### Point defects in crystals that contain silicon: outward shift of the neighbours, maximum shift of a host atom and defect formation energy

Below are outward shift of the neighbours, maximum shift of a host atom and defect formation energy for 8 point defects in crystals that contain silicon. They come from calculations with PET-OMat-S, carried out in UPET.

| crystal | crystal structure | defect | mean outward shift of neighbours (Å) | max. shift of a host atom (Å) | defect formation energy (eV) |
|---|---|---|---|---|---|
| SiGe | Imm2 | Ge-on-Si antisite (site 5 of 5), cell of 30 atoms | 0.0 | 0.045 | 0.0 |
| ZrHf2TiSi8 | Pm | Ti-on-Hf antisite (site 2 of 2), cell of 24 atoms | 0.0 | 0.051 | 0.1 |
| Si7Ge7Sn2 | C2 | Sn-on-Si antisite (next to 1 Ge and 3 Si), cell of 32 atoms | 0.2 | 0.192 | 0.3 |
| SiGe9 | R3m | Ge vacancy (site 1 of 9), cell of 29 atoms | -0.3 | 0.372 | 2.4 |
| Si5SnC6 | C2 | Si-on-C antisite (site 3 of 3), cell of 36 atoms | 0.3 | 0.262 | 2.9 |
| SiC | zinc blende | C-on-Si antisite, cell of 54 atoms | -0.2 | 0.202 | 3.0 |
| Zr6AlSiC4 | P-6m2 | Zr vacancy (site 1 of 3), cell of 35 atoms | 0.1 | 0.429 | 5.4 |
| Si7SnC8 | Cm | Si vacancy (site 2 of 7), cell of 31 atoms | 0.5 | 0.758 | 7.0 |

On the whole, the defect formation energy rises with the maximum shift of a host atom: where the maximum shift of a host atom is larger, the defect formation energy is mostly higher too. The tendency does not hold for the Ge vacancy in SiGe9 and the C-on-Si antisite in SiC. Although the Ge vacancy in SiGe9 has the larger maximum shift of a host atom, 0.372 Å compared with 0.202 Å, its defect formation energy of 2.4 eV is lower than the 3.0 eV of the C-on-Si antisite in SiC. The defect energies are for neutral defects, with atoms exchanged with the pure elements.